This report covers 18 point defects in crystals that contain titanium. Their distance to the site's neighbours and change in volume per atom were obtained from r2SCAN calculations carried out in VASP and are given in the following table.

| crystal | crystal structure | defect | mean distance to neighbours (Å) | change in volume (%) |
|---|---|---|---|---|
| HfTi5N6 | C2/m | Bi-doped, cell of 36 atoms | 2.32 | 3.98 |
| Ti3CrN4 | P4/mmm | S-doped, cell of 32 atoms | 2.32 | 3.96 |
| TiW7 | Cmmm | 14.3% Ta | 2.79 | 1.43 |
| ZrHf2Ti2N5 | Imm2 | 20% C | 2.20 | 1.39 |
| TiO2 | Imma | 12.5% N, +3% biaxial strain in the (100) plane | 2.02 | 1.53 |
| HfTi2N3 | P-3m1 | W-doped, cell of 24 atoms | 2.22 | -1.28 |
| TiPN3 | Amm2 | V-doped, cell of 30 atoms | 1.94 | -0.56 |
| ZrHfTi2O8 | Pm | N-doped, cell of 24 atoms | 1.98 | 1.08 |
| Ti3WSi4 | Pmm2 | Mn-doped, cell of 32 atoms | 2.70 | -1.43 |
| TiH2 | fluorite | Hf-doped, cell of 48 atoms | 1.99 | 1.41 |
| TiSi | Cmmm | 6.25% Hf | 2.82 | 1.55 |
| Ba3HfTi2O9 | Amm2 | 11.1% N | 2.03 | 0.90 |
| Ti4Si7Ge | C2 | 25% Hf | 2.74 | 3.76 |
| TiGe2 | Fddd | 25% Ta | 2.80 | 0.30 |
| HfTi3Si4 | Pm | 25% Al | 2.66 | 3.30 |
| Ti4As3 | I-43d | Zn-doped, cell of 28 atoms | 2.70 | -0.21 |
| TiWGe2 | Pmm2 | 25% Ga | 2.82 | -0.21 |
| Ti4AlN3 | P6_3/mmc | 16.7% C | 2.13 | 0.81 |

A comparison of change in volume per atom and distance to the site's neighbours across the table reveals no clear trend. The largest change in volume per atom in the table belongs to Bi-doped HfTi5N6 (3.98 %), the smallest to Mn-doped Ti3WSi4 (-1.43 %). For TiO2 with 12.5% N and TiSi with 6.25% Hf, the changes in volume per atom agree closely, at 1.53 % and 1.55 %, whereas the distances to the site's neighbours, 2.02 Å and 2.82 Å, are clearly distinct.